**Gallium-doped crystals that contain arsenic: gap between filled and empty levels, distance to the site's neighbours and change in volume per atom**

The table lists gap between filled and empty levels, distance to the site's neighbours and change in volume per atom for 10 gallium-doped crystals that contain arsenic, calculated with PBEsol in VASP.

| crystal | crystal structure | defect | gap between filled and empty levels (eV) | mean distance to neighbours (Å) | change in volume (%) |
|---|---|---|---|---|---|
| Al5As2P3 | R3m | Ga-doped, cell of 30 atoms | 1.20 | 2.4099 | -0.080 |
| AlCdAsSe | R3m | Ga-doped, cell of 28 atoms | 0.92 | 2.4747 | 0.038 |
| AlInAsP | Pmm2 | Ga-doped, cell of 24 atoms | 0.64 | 2.4046 | -0.046 |
| Al8BiAs7 | Pmm2 | Ga-doped, cell of 32 atoms | 0.48 | 2.4897 | -0.040 |
| Al2InSbAs2 | Imm2 | Ga-doped, cell of 30 atoms | 0.38 | 2.4964 | 0.004 |
| AlInAs2 | R3m | Ga-doped, cell of 32 atoms | 0.30 | 2.5043 | -0.052 |
| Al2In2SbAs3 | R3m | Ga-doped, cell of 32 atoms | 0.10 | 2.5748 | -0.145 |
| In2CdSnAs4 | I-42m | Ga-doped, cell of 32 atoms | 0.00 | 2.4707 | -1.551 |
| CdSnAs2 | I-42d | Ga-doped, cell of 32 atoms | 0.00 | 2.4694 | -1.543 |
| InAs | zinc blende | Ga-doped, cell of 32 atoms | 0.00 | 2.4856 | -1.294 |

Crystals with a larger gap between filled and empty levels mostly have a larger change in volume per atom, with some exceptions. One exception: the gap between filled and empty levels of Ga-doped Al5As2P3 is larger than that of Ga-doped Al2InSbAs2, 1.20 eV against 0.38 eV, yet its change in volume per atom, -0.080 %, is smaller than 0.004 %.